The values in the following table, the density, volume per atom and Fermi velocity of 12 crystals that contain indium, were obtained from WC calculations in GPAW.

<table>
<tr><th>crystal</th><th>density (g/cm³)</th><th>volume per atom (Å³)</th><th>mean Fermi velocity (×10⁵ m/s)</th></tr>
<tr><td>MnInNi2 (Heusler)</td><td>9.0</td><td>13.272</td><td>4.68</td></tr>
<tr><td>InNiCu2 (F-43m)</td><td>9.4</td><td>13.285</td><td>8.28</td></tr>
<tr><td>LiInAg2 (Heusler)</td><td>8.1</td><td>17.285</td><td>12.60</td></tr>
<tr><td>InAu2Pd (P3m1)</td><td>14.4</td><td>17.763</td><td>7.48</td></tr>
<tr><td>TiIn (P4/mmm)</td><td>7.3</td><td>18.383</td><td>3.60</td></tr>
<tr><td>In2CuAg (P-3m1)</td><td>8.3</td><td>20.157</td><td>10.43</td></tr>
<tr><td>Zr2TiIn (P4/mmm)</td><td>7.0</td><td>20.607</td><td>2.90</td></tr>
<tr><td>LiInSn (half-Heusler)</td><td>5.9</td><td>22.375</td><td>11.31</td></tr>
<tr><td>InAuSn (half-Heusler)</td><td>9.9</td><td>24.057</td><td>10.66</td></tr>
<tr><td>In2Ge (antifluorite)</td><td>6.5</td><td>25.782</td><td>9.07</td></tr>
<tr><td>Na3In (Fm-3m)</td><td>2.6</td><td>28.834</td><td>6.27</td></tr>
<tr><td>AgInTe2 (P3m1)</td><td>6.0</td><td>33.021</td><td>2.88</td></tr>
</table>

- On the whole, the density is lower where the volume per atom is larger, although the rule is not strict.
- InAuSn and LiInAg2 provide a counterexample. The volume per atom of InAuSn is larger (24.057 Å³ against 17.285 Å³), but the density of InAuSn is higher (9.9 g/cm³ against 8.1 g/cm³).
- Although InAuSn has the larger volume per atom, it is the denser of the two, because its atoms are heavier on average: 144 u against 84 u for LiInAg2. Since density is the mean atomic mass divided by the volume per atom, this heavier mass is what outweighs the extra room.
- Another counterexample follows from comparing InAu2Pd with MnInNi2. Although the volume per atom of InAu2Pd is larger (17.763 Å³ against 13.272 Å³), the density of InAu2Pd is higher, with 14.4 g/cm³ compared with 9.0 g/cm³ for MnInNi2.
- Comparing InAu2Pd with MnInNi2, the larger volume per atom of InAu2Pd would by itself lower its density, but its atoms are heavier on average, at 154 u against 72 u. As density is the mean atomic mass over the volume per atom, this difference in mass is what makes InAu2Pd the denser of the two.
- Among these crystals, MnInNi2 has the smallest volume per atom, 13.272 Å³, and AgInTe2 the largest, 33.021 Å³.